The table covers 11 films that contain iron. Each row gives the mean nearest-neighbour distance and surface energy as calculated with EAM in LAMMPS.

| crystal | crystal structure | film | mean nearest-neighbour distance (Å) | surface energy (J/m²) |
|---|---|---|---|---|
| FeCoPt(100) | Imm2 | 6.6 Å | 2.5143 | 2.683 |
| FeCo2Pt(010) | C2/m | 5.2 Å | 2.4738 | 2.562 |
| Fe2Co5(100) | C2/m | 11.8 Å | 2.4701 | 2.196 |
| FeNi2Pt(110) | Imma | 8.5 Å | 2.5017 | 2.175 |
| Fe2PdPt(100) | I4/mmm | 5.7 Å | 2.5760 | 2.167 |
| Fe2CoPd(110) | P4/mmm | 3.8 Å | 2.4613 | 1.755 |
| Fe5Co4Ni(110) | P4/mmm | 4.0 Å | 2.4267 | 1.717 |
| Fe4Co(001) | I4/mmm | 21.1 Å | 2.4644 | 1.659 |
| Fe3Ni(010) | Cmmm | 3.9 Å | 2.4303 | 1.623 |
| FeCu3(110) | P4/mmm | 5.4 Å | 2.5258 | 1.554 |
| Fe2CoAu(110) | Pmmm | 6.4 Å | 2.5294 | 1.437 |

The extremes of the surface energy are FeCoPt(100) at 2.683 J/m² and Fe2CoAu(110) at 1.437 J/m². Sorting by mean nearest-neighbour distance does not put the surface energy in any recognizable order. Fe2Co5(100) and Fe4Co(001) have nearly the same mean nearest-neighbour distance (2.4701 Å and 2.4644 Å), but clearly different surface energies: 2.196 J/m² and 1.659 J/m². Of these crystals, 4 contain platinum. Their mean surface energy is 2.397 J/m², while the others have a mean of 1.706 J/m².